Each of the 15 crystals that contain zinc below appears with its volume per atom and minimum optical phonon frequency, computed with PET-MAD-S 1.6 in UPET 0.3.1.

| crystal | structure | volume per atom (Å³) | min. optical phonon at Γ (cm⁻¹) |
|---|---|---|---|
| ZnCdSe2 | R3m | 25.7 | 43.5 |
| Mg2ZnCdSe4 | Pm | 26.0 | 46.0 |
| ZnPbSeS | R3m | 28.3 | 32.0 |
| ZnSiBi2 | R3m | 31.0 | 36.0 |
| Li2ZnAl | Heusler | 14.7 | 134.5 |
| VZn2Al | P4/mmm | 13.7 | 166.6 |
| Zn2Au | I4/mmm | 15.3 | 107.1 |
| BaZn2AsP | P4mm | 26.0 | 60.8 |
| MgZn5Te5S | P3m1 | 27.8 | 24.9 |
| ZnCd3Te4 | Pm | 33.4 | 25.0 |
| ZnCu2GeSe4 | I-42m | 21.8 | 62.7 |
| ScZn2Au | Heusler | 16.1 | 114.2 |
| LaZn2Si2 | Imm2 | 18.4 | 60.6 |
| Zn5Te2S3 | R3m | 23.0 | 36.3 |
| Ca2MgZnPd | Imm2 | 23.8 | 87.4 |

Crystals with a higher minimum optical phonon frequency mostly have a smaller volume per atom. This does not hold for BaZn2AsP and Zn5Te2S3. The minimum optical phonon frequency of BaZn2AsP is higher (60.8 cm⁻¹ against 36.3 cm⁻¹), while its volume per atom is larger (26.0 Å³ against 23.0 Å³). Although the minimum optical phonon frequency of ZnSiBi2 (36.0 cm⁻¹) is close to that of Zn5Te2S3 (36.3 cm⁻¹), their volume per atom differs clearly, at 31.0 Å³ and 23.0 Å³. The volume per atom ranges from 13.7 Å³ for VZn2Al to 33.4 Å³ for ZnCd3Te4. The 3 crystals that contain cadmium have a mean volume per atom of 28.4 Å³, while the others average 21.7 Å³.